Calculations with SevenNet-0 in SevenNet 0.13.0 gave the volume per atom and formation energy listed here for 6 crystals of space group P3m1 that contain platinum. The mean atomic mass followed directly from the chemical formula.

```
crystal    volume per atom (Å³)  formation energy (eV/atom)  mean atomic mass (u)
MnFeCo9Pt                 11.35                       -0.01                  69.7
MnCo9PtRu                 11.40                        0.02                  73.5
PdPtPI                    19.89                       -0.28                 114.8
PdPtAsI                   21.35                       -0.21                 125.8
PdPtSbI                   22.91                       -0.26                 137.5
PdPtBiI                   23.80                       -0.13                 159.3
```

Ranking the crystals by volume per atom gave the same sequence as ranking them by mean atomic mass, without exception. The volume per atom ranged from 11.35 Å³ for MnFeCo9Pt to 23.80 Å³ for PdPtBiI. Along PdPtPI 19.89 Å³, PdPtAsI 21.35 Å³, PdPtSbI 22.91 Å³, PdPtBiI 23.80 Å³, with one element stepping down its group, each step raised the volume per atom.